In this experiment 13 point defects in crystals that contain caesium were calculated with PBE in VASP, and their maximum shift of a host atom, gap between filled and empty levels and outward shift of the neighbours are set out below.

| crystal | crystal structure | defect | max. shift of a host atom (Å) | gap between filled and empty levels (eV) | mean outward shift of neighbours (Å) |
|---|---|---|---|---|---|
| CsRbH2 | R-3m | Cs vacancy, cell of 27 atoms | 0.273 | 0.000 | 0.3 |
| CsPt2Se3 | R-3m | Pt-on-Se antisite, cell of 24 atoms | 0.045 | 1.037 | 0.0 |
| CsMgCl3 | P6_3/mmc | Cl vacancy, cell of 29 atoms | 0.095 | 0.747 | 0.0 |
| CsPbBr3 | I4/mcm | Pb vacancy, cell of 29 atoms | 0.699 | 0.045 | 0.0 |
| CsRbCl2O6 | R3m | Cl vacancy (site 1 of 2), cell of 29 atoms | 1.352 | 1.193 | −0.5 |
| Cs2CdFeC6N6 | Fm-3m | N vacancy, cell of 31 atoms | 0.893 | 0.000 | −0.4 |
| CsRbICl | P4mm | Rb vacancy, cell of 31 atoms | 0.800 | 0.000 | 0.1 |
| Cs2Se5 | P2_12_12_1 | Se vacancy (site 4 of 5), cell of 27 atoms | 1.093 | 0.944 | 0.2 |
| CsMnI3 | P6_3/mmc | Mn vacancy, cell of 29 atoms | 0.423 | 0.141 | 0.1 |
| CsP4F13 | I-4 | F vacancy (site 3 of 4), cell of 35 atoms | 0.356 | 0.000 | 0.0 |
| Cs2InAgCl6 | Fm-3m | Ag-on-Cs antisite, cell of 30 atoms | 0.306 | 0.888 | 0.0 |
| CsGaS2 | C2/c | Cs vacancy, cell of 31 atoms | 0.400 | 0.000 | 0.1 |
| Cs3As5O9 | P31m | O vacancy (2-fold site), cell of 33 atoms | 0.292 | 1.464 | 0.3 |

Between gap between filled and empty levels and maximum shift of a host atom the table reveals no consistent trend.